**Films that contain aluminium and their band gap, electron affinity and ionisation energy**

The table below lists the band gap, electron affinity and ionisation energy of 12 films that contain aluminium, as calculated with WC in SIESTA. All calculations start from geometries that had been relaxed with PBE.

| crystal | crystal structure | film | band gap (eV) | electron affinity (eV) | ionisation energy (eV) |
|---|---|---|---|---|---|
| AlInBAs3(11-20) | P3m1 | 5.9 Å | 0.3 | 4.224 | 4.506 |
| AlBSbAs(11-20) | R3m | 7.8 Å | 0.3 | 4.318 | 4.633 |
| AlInCu2O4(010) | C2/m | 6.2 Å | 0.5 | 4.459 | 4.936 |
| Al2In3As2P3(11-20) | R3m | 6.2 Å | 0.6 | 4.635 | 5.213 |
| GaAlP2(11-20) | R3m | 9.7 Å | 1.0 | 4.418 | 5.371 |
| Ga3AlN4(010) | Cm | 4.8 Å | 1.4 | 4.118 | 5.503 |
| AlP(110) | zinc blende | 9.7 Å | 0.9 | 4.592 | 5.527 |
| LaAlO3(100) | I4/mcm | 5.4 Å | 3.7 | 1.875 | 5.622 |
| Al2Ga3P5(11-20) | R3m | 3.9 Å | 2.0 | 3.622 | 5.639 |
| Al2Ga2AsP3(010) | Cm | 3.9 Å | 2.0 | 3.652 | 5.654 |
| AlInCdO4(11-20) | R3m | 8.4 Å | 1.1 | 4.777 | 5.841 |
| Al2O3(100) | C2/m | 5.8 Å | 4.1 | 3.001 | 7.135 |

At the upper end of the range of ionisation energies stands Al2O3(100) with 7.135 eV, and at the lower end AlInBAs3(11-20) with 4.506 eV. A larger band gap is usually accompanied by a higher ionisation energy in this table.

Not every pair follows the trend. LaAlO3(100), whose band gap is larger than that of AlInCdO4(11-20) (3.7 eV versus 1.1 eV), has an ionisation energy of 5.622 eV, which is lower than the 5.841 eV found for AlInCdO4(11-20). The 4 crystals that contain arsenic have a mean ionisation energy of 5.002 eV, compared with 5.697 eV for the others.